**Effective hole mass and band gap, computed for crystals that contain manganese**

Below you'll find the effective hole mass and band gap of 8 crystals that contain manganese. Everything was calculated in the unnamed code at the HSE06 level. Just to be clear, the mean atomic mass comes from the formula, not from the calculations.

```
crystal         structure  hole mass (mₑ)  band gap (eV)  mean atomic mass (u)
SrMnWO6              P312             2.4           3.85                 46.93
ZrMnIrGe            F-43m             0.3           1.51                102.75
SrMnTeO6             P312             2.9           4.02                 40.68
MnWO4                P2/c             1.0           3.08                 50.46
Zr3Mn3Ir3SiGe2       Imm2             0.3           1.57                 99.04
Zr3Mn3Ir3Si2Ge       Imm2             0.3           1.73                 95.33
SrMnSO6              P312             2.2           3.76                 30.07
ZrMnIrSi            F-43m             0.3           1.73                 91.62
```

Roughly speaking, crystals with a larger effective hole mass tend to have a larger band gap too. The largest band gap in the table belongs to SrMnTeO6, at 4.02 eV, and the smallest to ZrMnIrGe, at 1.51 eV.